Crystals that contain lithium compared by band gap, mean nearest-neighbour distance and density of states near the Fermi level

I run PBEsol calculations in Quantum ESPRESSO for 9 crystals that contain lithium, and the table shows the resulting band gap, mean nearest-neighbour distance and density of states near the Fermi level. The mean atomic mass is taken from the formula, not from the calculations. Keep in mind that PBEsol tends to give smaller band gaps than measurements do.

```
crystal,structure,mean atomic mass (u),band gap (eV),mean nearest-neighbour distance (Å),DOS within 0.2 eV of the Fermi level (states/eV per atom)
Li2AuSb,F-43m,83.2,0.0,2.818,0.1
LiLaPbP2,Pmmm,83.0,0.0,2.675,0.3
Li2Sn,P6_3/mmc,44.2,0.0,2.760,0.3
Li2Sn2C3,R3m,41.0,0.0,2.159,0.3
LiPb,CsCl type,107.1,0.0,3.039,0.3
LiPd2Pb,Heusler,106.7,0.0,2.763,0.4
Li3As,Cu3Au type,23.9,0.0,2.767,0.5
Li2Y,cubic Laves,34.3,0.0,3.069,0.9
LiPtF6,R-3,39.5,0.0,1.915,1.0
```

Of all the crystals here, Li2Y comes out with the largest mean nearest-neighbour distance (3.069 Å), while LiPtF6 has the smallest (1.915 Å). Sorting by mean nearest-neighbour distance does not bring the mean atomic mass into any clear order in this set. LiPd2Pb and Li3As have nearly the same mean nearest-neighbour distance, 2.763 Å and 2.767 Å, but their mean atomic mass differs clearly: 106.7 u against 23.9 u.